Crystals that contain germanium: density and basal-plane lattice thermal conductivity at 300 K

Given: the density and basal-plane lattice thermal conductivity at 300 K of 8 crystals that contain germanium, as calculated with PET-OMat-S in UPET. The mean atomic mass is not a calculated result. It follows from the formula.

| crystal | density (g/cm³) | mean atomic mass (u) | basal-plane lattice thermal conductivity at 300 K (W/(m K)) |
|---|---|---|---|
| Si7Ge (I-42m) | 2.69 | 34 | 56.0 |
| Si7Ge (R3) | 2.97 | 34 | 15.0 |
| SiGe3 (P-4m2) | 4.46 | 61 | 49.0 |
| SiGe2Sn3 (P3m1) | 4.97 | 88 | 26.4 |
| SiGeO4 (P-42_1m) | 5.14 | 27 | 22.2 |
| GeSn (P-6m2) | 5.29 | 96 | 7.4 |
| Cd2GeSnAs4 (I-4) | 5.31 | 89 | 5.6 |
| GeSnO4 (I4_1md) | 6.30 | 43 | 9.6 |

The basal-plane lattice thermal conductivity at 300 K ranges from 5.6 W/(m K) for Cd2GeSnAs4 to 56.0 W/(m K) for Si7Ge (I-42m). Crystals with a higher basal-plane lattice thermal conductivity at 300 K mostly have a lower density. An exception: SiGe2Sn3 has a higher basal-plane lattice thermal conductivity at 300 K than Si7Ge (R3) (26.4 W/(m K) against 15.0 W/(m K)), and still its density of 4.97 g/cm³ is higher than that of Si7Ge (R3), 2.97 g/cm³. The mean basal-plane lattice thermal conductivity at 300 K is 33.7 W/(m K) among the 5 crystals that contain silicon and 7.5 W/(m K) among the rest.